For 7 crystals that contain nitrogen, the minimum direct gap, volume per atom and effective electron mass were computed at the PBE level with VASP. The results are collected in the table.

| crystal | structure | minimum direct gap (eV) | volume per atom (Å³) | electron mass (mₑ) |
|---|---|---|---|---|
| Si4GeSnN8 | R3m | 2.18 | 9.6 | 0.301 |
| YAl4N5 | Immm | 1.87 | 9.9 | 0.461 |
| Al2B2PN3 | Cm | 1.68 | 9.9 | 0.481 |
| Al3Ga3In2N8 | Cm | 1.28 | 12.3 | 0.170 |
| Sc2Ga3InN6 | P3m1 | 0.94 | 10.9 | 0.270 |
| Ba2H3S6N | P-62m | 0.81 | 22.2 | 0.763 |
| Sr2ZnN2 | I4/mmm | 0.74 | 19.4 | 0.316 |

Crystals with a larger volume per atom tend to have a smaller minimum direct gap. This tendency is not followed by Al3Ga3In2N8 and Sc2Ga3InN6. Although Al3Ga3In2N8 has the larger volume per atom (12.3 Å³ against 10.9 Å³), its minimum direct gap is larger (1.28 eV against 0.94 eV). The largest volume per atom in the table is found for Ba2H3S6N (22.2 Å³), the smallest for Si4GeSnN8 (9.6 Å³).